Using GPAW with LDA, maximum gap near the Fermi level and maximum atomic spin moment were calculated for 6 point defects in crystals that contain germanium. The table gives the results. All calculations start from structures relaxed with PBE.

```json
[
  {"crystal": "Si2GeN4", "crystal structure": "I-42d", "defect": "25% In", "max. gap near the Fermi level (eV)": 1.8, "max. spin moment of an atom (μB)": 0.085},
  {"crystal": "Mg2SiGeN4", "crystal structure": "Pc", "defect": "Bi-doped, cell of 32 atoms", "max. gap near the Fermi level (eV)": 1.4, "max. spin moment of an atom (μB)": 0.113},
  {"crystal": "K2GeAs2", "crystal structure": "Ibam", "defect": "Sn-doped, cell of 30 atoms", "max. gap near the Fermi level (eV)": 0.4, "max. spin moment of an atom (μB)": 0.163},
  {"crystal": "Si3Ge3N8", "crystal structure": "C2", "defect": "Si vacancy (site 1 of 2), cell of 27 atoms", "max. gap near the Fermi level (eV)": 2.1, "max. spin moment of an atom (μB)": 0.262},
  {"crystal": "Si3GeO8", "crystal structure": "C2", "defect": "12.5% N", "max. gap near the Fermi level (eV)": 3.6, "max. spin moment of an atom (μB)": 0.300},
  {"crystal": "Mg4SiGeO8", "crystal structure": "Ima2", "defect": "Mg vacancy (site 3 of 4), cell of 27 atoms", "max. gap near the Fermi level (eV)": 3.3, "max. spin moment of an atom (μB)": 0.306}
]
```

Broadly, where the maximum atomic spin moment is larger, the maximum gap near the Fermi level is larger too. Not every pair fits. Sn-doped K2GeAs2 has 0.163 μB for the maximum atomic spin moment and Si2GeN4 with 25% In has 0.085 μB, but the maximum gap near the Fermi level of Sn-doped K2GeAs2 (0.4 eV) is smaller than that of Si2GeN4 with 25% In (1.8 eV). Of all entries, Si3GeO8 with 12.5% N has the largest maximum gap near the Fermi level (3.6 eV) and Sn-doped K2GeAs2 the smallest (0.4 eV).